## Results for point defects in crystals that contain tin: change in volume per atom and distance to the site's neighbours

The table lists the calculated change in volume per atom and distance to the site's neighbours of 10 point defects in crystals that contain tin. All values were obtained with PBEsol in the unnamed plane-wave code.

```
crystal,crystal structure,defect,change in volume (%),mean distance to neighbours (Å)
HfSnO4,P-42_1m,"Er-doped, cell of 24 atoms",1.363,2.156
Si5Sn,P-3m1,10% P,-0.956,2.332
Cu2ZnSnSe4,I-42m,"Hf-doped, cell of 40 atoms",-0.382,2.531
Ge5Sn7,Cm,14.3% As,-2.235,2.585
IrSnSe,P2_1/c,"Bi-doped, cell of 36 atoms",0.727,2.728
In3Au4Sn3,P3m1,"Cu-doped, cell of 30 atoms",-1.289,2.734
Zn2Sn2Sb3As,C2,"In-doped, cell of 32 atoms",-0.537,2.761
CuAg5Sn2,Pm,"Au-doped, cell of 32 atoms",0.092,2.917
SnPb3Se4,Pmn2_1,"Ge-doped, cell of 32 atoms",-0.922,2.957
Sn,I4/mmm,6.25% Pb,1.775,3.340
```

For the crystals in the table, the distance to the site's neighbours gives no clear indication of the change in volume per atom.